### Calculated values: work function and density of states near the Fermi level of films with (010) faces

The table below lists the work function and density of states near the Fermi level of 8 films with (010) faces, calculated with PBE+rVV10L in VASP 6.6.1. Before these calculations, all structures had been relaxed using PBE.

| crystal | crystal structure | film | work function (eV) | DOS within 0.2 eV of the Fermi level (states/eV per atom) |
|---|---|---|---|---|
| PtIrO4(010) | Cmmm | 12.9 Å | 6.37 | 0.601 |
| TiW(010) | Cmmm | 6.8 Å | 4.78 | 1.603 |
| TiGe2(010) | Fddd | 6.5 Å | 4.61 | 0.516 |
| Nb2AsP(010) | Imm2 | 5.1 Å | 4.47 | 0.981 |
| Mo2AsP(010) | Pmc2_1 | 19.2 Å | 3.64 | 0.645 |
| Ta2NbC3(010) | Immm | 9.0 Å | 3.61 | 0.298 |
| Ca4AgAuSi2(010) | – | 8 Å, Au at the surface | 2.98 | 0.508 |
| Hf2TiCN2(010) | Imm2 | 11.3 Å | 2.81 | 0.365 |

There is a general tendency for the work function to be larger when the density of states near the Fermi level is higher. Compared with PtIrO4(010), Nb2AsP(010) has a higher density of states near the Fermi level (0.981 states/eV per atom versus 0.601 states/eV per atom) but a smaller work function (4.47 eV versus 6.37 eV), contrary to the general pattern. The highest density of states near the Fermi level belongs to TiW(010) (1.603 states/eV per atom), the lowest to Ta2NbC3(010) (0.298 states/eV per atom).